Calculated formation energy and band gap of crystals of space group Cmcm

For 8 crystals of space group Cmcm, the formation energy and band gap were calculated with HSE06 using VASP 6.6.1. The results are collected in the following table. Mean atomic masses are included for reference. They follow from the formula and are not outputs of the calculations.

| crystal | mean atomic mass (u) | formation energy (eV/atom) | band gap (eV) |
|---|---|---|---|
| MgSiO3 | 20.08 | -2.73 | 7.09 |
| NiMoO4 | 36.44 | -1.86 | 4.27 |
| MgSnO3 | 38.20 | -2.02 | 3.82 |
| MgVO3 | 24.65 | -2.83 | 4.07 |
| MgGeO3 | 28.99 | -2.11 | 4.81 |
| NaBF4 | 18.30 | -3.09 | 10.27 |
| SrZnO2 | 46.25 | -2.17 | 3.76 |
| CsCaI3 | 110.74 | -1.84 | 4.62 |

Crystals with a larger band gap tend to have a lower mean atomic mass, although the relation is not strict. One departure from the trend concerns CsCaI3 and MgSnO3. With a band gap of 4.62 eV, CsCaI3 lies above MgSnO3 at 3.82 eV, but its mean atomic mass, 110.74 u, is higher than that of MgSnO3, 38.20 u. The band gap decreases monotonically in the series MgSiO3 7.09 eV, MgGeO3 4.81 eV, MgSnO3 3.82 eV, where only one element varies, down a group of the periodic table.